Change in volume per atom, maximum gap near the Fermi level and distance to the site's neighbours of point defects in crystals that contain aluminium

Using VASP 6.6.1, the change in volume per atom, maximum gap near the Fermi level and distance to the site's neighbours were calculated at the PBE level for 14 point defects in crystals that contain aluminium, and the values are summarised in the following table.

| crystal | crystal structure | defect | change in volume (%) | max. gap near the Fermi level (eV) | mean distance to neighbours (Å) |
|---|---|---|---|---|---|
| AlGa4As4P | R3m | Sb-doped, cell of 30 atoms | 1.66 | 0.3 | 2.615 |
| Al2Ga3As5 | Imm2 | Hg-doped, cell of 30 atoms | 1.29 | 0.5 | 2.634 |
| GaAlAs2 | P3m1 | C-doped, cell of 36 atoms | -3.73 | 0.7 | 2.019 |
| ScAlSb2 | R3m | Zr-doped, cell of 28 atoms | -0.19 | 0.8 | 2.825 |
| Al5As4P | Imm2 | Sn-doped, cell of 30 atoms | 1.93 | 0.8 | 2.627 |
| AlGaAg2O4 | P-3m1 | Sc-doped, cell of 32 atoms | 2.93 | 1.0 | 2.097 |
| Al2Ga2SnO8 | C2/m | 4.17% P | 4.60 | 1.1 | 2.320 |
| Al2GaN3 | Pmmm | Pb-doped, cell of 48 atoms | 4.16 | 1.3 | 2.288 |
| AlP | zinc blende | Zn-doped, cell of 32 atoms | -0.10 | 1.6 | 2.386 |
| Al3Ga2InN6 | Cm | 11.1% Ge | 1.37 | 1.8 | 1.927 |
| AlGa2N3 | Cm | P-doped, cell of 36 atoms | 3.76 | 1.9 | 2.223 |
| Al3Ga2N5 | R-3m | 16.7% Mg | 0.38 | 2.6 | 2.165 |
| ScAlN2 | P3m1 | 11.1% Si | -0.23 | 2.8 | 1.825 |
| Al3GaO6 | R3 | 16.7% Si | 1.73 | 3.2 | 1.834 |

Al2Ga2SnO8 with 4.17% P shows the largest change in volume per atom (4.60 %) and C-doped GaAlAs2 the smallest (-3.73 %). Within this set, the distance to the site's neighbours does not vary with the change in volume per atom in any systematic way. Separating the table into the 3 crystals that contain oxygen and the others gives mean changes in volume per atom of 3.09 % and 0.94 % respectively.